Calculated values of density and Young's modulus for crystals that contain barium

We calculated the density and Young's modulus of 19 crystals that contain barium with HSE06, using the unnamed plane-wave code, and collect the results in the table below.

```
crystal               density (g/cm³)  Young's modulus (GPa)
BaCa3Sb2O (I4mm)                 4.30                  63.71
BaSrCa2Sb2O (Imm2)               4.48                  61.05
BaSr2CaSb2O (I4mm)               4.65                  58.86
BaSr3CaO5 (Cm)                   5.00                 135.68
Ba3GaO (Pm-3m)                   5.13                  39.86
BaMgGa3 (I-4m2)                  5.15                  84.12
BaAsF (Cmcm)                     5.27                  64.20
BaSrO2 (P-3m1)                   5.73                  96.31
BaSrO2 (P-6m2)                   5.73                  96.75
BaCaLi2Bi2 (P-3m1)               5.75                  60.72
BaCaAlRuO6 (F-43m)               5.79                 274.37
Ba2SrCaLi4Bi4 (C2/m)             5.79                  56.22
BaO (NiAs type)                  6.23                  78.08
BaSrZrPdO6 (F-43m)               6.52                 255.15
Ba2AlRuO6 (Fm-3m)                6.81                 257.29
Ba2ZrPdO6 (Fm-3m)                6.97                 256.33
BaAuSi2Ge (I4mm)                 7.23                 125.05
Ba2TiTaO6 (Fm-3m)                7.57                 266.35
KBaTa2O6 (Fm-3m)                 8.02                 298.62
```

With a Young's modulus of 298.62 GPa, KBaTa2O6 stands at the upper end of the range, while Ba3GaO, at 39.86 GPa, marks the lower end. In general, the Young's modulus increases with the density, so that a higher density mostly goes along with a higher Young's modulus. Comparing Ba2SrCaLi4Bi4 and BaSr3CaO5 shows a deviation from this behaviour, since Ba2SrCaLi4Bi4 combines a higher density (5.79 g/cm³ against 5.00 g/cm³) with a Young's modulus that is lower (56.22 GPa against 135.68 GPa). A mean Young's modulus of 61.21 GPa is found for the 3 crystals that contain antimony, and one of 152.82 GPa for all others.